The table below lists the densities of states near the Fermi level of 20 crystals of space group Pm, as calculated with r2SCAN in VASP 6.6.1. The geometries were taken from an earlier relaxation with PBEsol. The mean atomic mass is not a calculated result. It follows directly from the chemical formula.

| crystal | mean atomic mass (u) | DOS within 0.2 eV of the Fermi level (states/eV per atom) |
|---|---|---|
| ZrNbNi2 | 75.38 | 0.988 |
| FeNiP2Br2 | 56.05 | 0.510 |
| HfNb3Si4 | 71.19 | 0.487 |
| Ti3IrSi4 | 56.02 | 0.482 |
| AgPd | 107.15 | 0.469 |
| ZrCoNi2Si4 | 47.49 | 0.420 |
| NiAg2Sn | 98.29 | 0.406 |
| CoPd3B4 | 52.68 | 0.397 |
| Al4CoNi3 | 42.87 | 0.382 |
| NiRu3Si3Ge | 64.85 | 0.362 |
| CrFeB7C | 19.55 | 0.330 |
| Co2Ni2Si3Ge | 49.02 | 0.328 |
| HfNiRu2Si4 | 68.96 | 0.289 |
| Co3IrSi4 | 60.17 | 0.281 |
| Ni3IrSi2Ge2 | 71.22 | 0.263 |
| Cd3Ni4Si3 | 65.63 | 0.261 |
| Ni3PdSi4 | 49.35 | 0.243 |
| CoNiPt2Si4 | 77.52 | 0.243 |
| Zr3HfSi4 | 70.56 | 0.220 |
| Si6GeC | 31.64 | 0.065 |

Of the crystals in the table, ZrNbNi2 has the highest density of states near the Fermi level, at 0.988 states/eV per atom, and Si6GeC has the lowest, at 0.065 states/eV per atom. No clear relation between density of states near the Fermi level and mean atomic mass is apparent in this table. For the 3 crystals in the table that contain zirconium, the mean density of states near the Fermi level amounts to 0.543 states/eV per atom. The remaining crystals average 0.341 states/eV per atom.